The table below lists the surface energy and mean nearest-neighbour distance of 9 films that contain chromium, calculated with SevenNet-l3i5 in SevenNet 0.13.0.

```json
[
  {"crystal": "CrMo3C2N2(11-20)", "crystal structure": "P-6m2", "film": "4.2 Å", "surface energy (J/m²)": 2.3, "mean nearest-neighbour distance (Å)": 2.004},
  {"crystal": "CrMo3N4(10-10)", "crystal structure": "P-3m1", "film": "7.3 Å", "surface energy (J/m²)": 1.9, "mean nearest-neighbour distance (Å)": 2.086},
  {"crystal": "CrP(100)", "crystal structure": "Pnma", "film": "8.0 Å", "surface energy (J/m²)": 2.5, "mean nearest-neighbour distance (Å)": 2.274},
  {"crystal": "Cr2Al(110)", "crystal structure": "I4/mmm", "film": "8.3 Å", "surface energy (J/m²)": 2.7, "mean nearest-neighbour distance (Å)": 2.422},
  {"crystal": "Cr2In(110)", "crystal structure": "I4/mmm", "film": "4.3 Å", "surface energy (J/m²)": 1.8, "mean nearest-neighbour distance (Å)": 2.426},
  {"crystal": "CrAgSe2(11-20)", "crystal structure": "R3m", "film": "7.5 Å", "surface energy (J/m²)": 0.4, "mean nearest-neighbour distance (Å)": 2.471},
  {"crystal": "CrSb(11-20)", "crystal structure": "NiAs type", "film": "6.0 Å", "surface energy (J/m²)": 1.1, "mean nearest-neighbour distance (Å)": 2.663},
  {"crystal": "Cr3Te2Se(11-20)", "crystal structure": "P-6m2", "film": "3.8 Å", "surface energy (J/m²)": 0.3, "mean nearest-neighbour distance (Å)": 2.672},
  {"crystal": "CrTe(001)", "crystal structure": "rock salt", "film": "17.2 Å", "surface energy (J/m²)": 0.3, "mean nearest-neighbour distance (Å)": 2.751}
]
```

In most cases, the crystal with the larger mean nearest-neighbour distance has the lower surface energy. Against the tendency, the surface energy of Cr2Al(110) is higher than that of CrMo3C2N2(11-20) (2.7 J/m² against 2.3 J/m²), even though Cr2Al(110) has the larger mean nearest-neighbour distance (2.422 Å against 2.004 Å).